# Crystals that contain oxygen and their band gap on the k-point mesh and maximum atomic spin moment

The band gap on the k-point mesh and maximum atomic spin moment given here for 8 crystals that contain oxygen are calculated values, obtained with r2SCAN in VASP. Prior to these calculations, the structures were relaxed with PBE+U. Zero stands for any gap under 0.1 eV. The mean atomic mass is not a result of the calculations but follows from the chemical formula.

| crystal | structure | gap on the k-point mesh (eV) | mean atomic mass (u) | max. spin moment of an atom (μB) |
|---|---|---|---|---|
| Ba3CoRhO6 | C2/c | 0.3 | 60.89 | 2.8 |
| Ba2La2Mn4O11 | Cmmm | 0.0 | 49.91 | 3.7 |
| Nb2Fe2Cu2O9 | P-3c1 | 0.5 | 37.91 | 4.0 |
| V2MnSnO6 | P2_1/m | 0.5 | 37.15 | 4.5 |
| TaNb3V4O20 | Pm | 2.2 | 35.12 | 0.0 |
| MnCO3 | R-3c | 3.6 | 22.99 | 4.6 |
| LiFeSi2O6 | C2/c | 2.2 | 21.49 | 4.2 |
| Na2Li3VO5 | C2/c | 2.7 | 17.98 | 0.0 |

- Crystals with a larger band gap on the k-point mesh tend to have a lower mean atomic mass.
- An exception is formed by Ba3CoRhO6 and Ba2La2Mn4O11: Ba3CoRhO6 has the larger band gap on the k-point mesh (0.3 eV against 0.0 eV), yet its mean atomic mass is higher (60.89 u against 49.91 u).
- The band gap on the k-point mesh ranges from 0.0 eV for Ba2La2Mn4O11 to 3.6 eV for MnCO3.

These results do not indicate whether every crystal listed can be made, and some of the crystals exist only on paper.